# Iodine-doped crystals that contain sulfur and their distance to the site's neighbours and substitution energy

Calculations with VASP 6.6.1 at the PBE+D3(BJ) level furnish the distance to the site's neighbours and substitution energy of the 12 iodine-doped crystals that contain sulfur collected in the following table.

| crystal | crystal structure | defect | mean distance to neighbours (Å) | substitution energy (eV) |
|---|---|---|---|---|
| NbSn3Se2S6 | P-3m1 | I-doped, cell of 36 atoms | 3.0405 | 0.010 |
| GeSeS | P3m1 | I-doped, cell of 27 atoms | 2.9096 | -0.240 |
| ZrSnS4 | P3m1 | I-doped, cell of 36 atoms | 3.0117 | 0.465 |
| TaS2 | R-3m | I-doped, cell of 24 atoms | 2.8581 | 1.069 |
| Ta2Se3S | P3m1 | I-doped, cell of 24 atoms | 2.8348 | -0.048 |
| Ta2CS2 | R-3m | I-doped, cell of 35 atoms | 2.8482 | 1.016 |
| Ti2Se3S | P3m1 | I-doped, cell of 24 atoms | 2.7760 | 0.061 |
| Sn2SeS3 | P3m1 | I-doped, cell of 24 atoms | 3.0253 | 0.342 |
| ZrMoS4 | P-6m2 | I-doped, −1.6% biaxial strain in the (0001) plane, cell of 24 atoms | 2.9150 | 0.349 |
| Hf2Te2SeS | P3m1 | I-doped, cell of 24 atoms | 2.9782 | 0.556 |
| ZrSeS | P-6m2 | I-doped, cell of 24 atoms | 2.9551 | -0.409 |
| WMoSe2S2 | P3m1 | I-doped, cell of 24 atoms | 2.7781 | 1.478 |

The substitution energy ranges from -0.409 eV for I-doped ZrSeS to 1.478 eV for I-doped WMoSe2S2. One looks in vain here for a systematic link between the distance to the site's neighbours and the substitution energy.